# Minimum direct gaps for a set of crystals of space group P2_13

For 9 crystals of space group P2_13, we calculated the minimum direct gaps with HSE06@PBE as implemented in GPAW 26.7.0. The crystal structures had been relaxed beforehand with a different method, PBEsol. The column for mean atomic mass is derived from the formula, not from the calculations.

| crystal | mean atomic mass (u) | minimum direct gap (eV) |
|---|---|---|
| CO2 | 15 | 6.080 |
| SiO2 | 20 | 7.483 |
| GeO2 | 35 | 5.197 |
| ZrSO | 46 | 4.484 |
| SnO2 | 50 | 3.880 |
| RuSi | 65 | 0.752 |
| HfSO | 76 | 4.872 |
| PtSnS | 115 | 1.295 |
| OsGe | 131 | 0.839 |

The mean atomic mass mostly decreases as the minimum direct gap increases, so a larger minimum direct gap usually means a lower mean atomic mass. HfSO and SnO2 run against this tendency. HfSO has the larger minimum direct gap of the two (4.872 eV against 3.880 eV), yet its mean atomic mass is higher (76 u against 50 u). The largest minimum direct gap in the table belongs to SiO2, at 7.483 eV, and the smallest minimum direct gap to RuSi, at 0.752 eV. Averaged over the 6 crystals that contain oxygen, the minimum direct gap is 5.333 eV, against 0.962 eV for the rest. Along CO2 6.080 eV, SiO2 7.483 eV, GeO2 5.197 eV, SnO2 3.880 eV, where only one element changes down a group, the minimum direct gap goes up at some steps and down at others.